Below are the mean nearest-neighbour distance, surface energy and work function of 8 films with (100) faces that contain carbon. We calculated them with PBE, using Quantum ESPRESSO.

| crystal | crystal structure | film | mean nearest-neighbour distance (Å) | surface energy (J/m²) | work function (eV) |
|---|---|---|---|---|---|
| Nb4CN2(100) | I4/mmm | 6.6 Å | 2.127 | 1.63 | 3.435 |
| Zr4TiC5(100) | C2/m | 14.2 Å | 2.212 | 3.55 | 3.437 |
| TaNbC2(100) | C2/m | 22.4 Å | 2.192 | 1.50 | 3.655 |
| Ta4WC5(100) | I4/m | 10.6 Å | 2.126 | 1.94 | 3.897 |
| Nb2CN(100) | Imm2 | 6.0 Å | 2.114 | 2.66 | 3.965 |
| Si5Ge2C(100) | I-4 | 7.9 Å | 2.138 | 1.34 | 4.650 |
| Si5Ge3C2(100) | I-4m2 | 5.4 Å | 2.120 | 0.98 | 4.943 |
| Co2SeC(100) | Pmn2_1 | 7.0 Å | 1.932 | 0.60 | 5.140 |

- Compare the work function with the surface energy. In most cases the crystal whose work function is larger has the lower surface energy.
- Nb2CN(100) is an exception. Its work function is larger than that of Nb4CN2(100) (3.965 eV against 3.435 eV). Yet its surface energy is higher: 2.66 J/m² against 1.63 J/m².
- Compare Nb4CN2(100) and Zr4TiC5(100). The work function is nearly equal, 3.435 eV against 3.437 eV, but the surface energy is not: 1.63 J/m² for Nb4CN2(100), 3.55 J/m² for Zr4TiC5(100).
- 3 crystals in the table contain niobium. Their mean work function is 3.685 eV. The rest average 4.413 eV.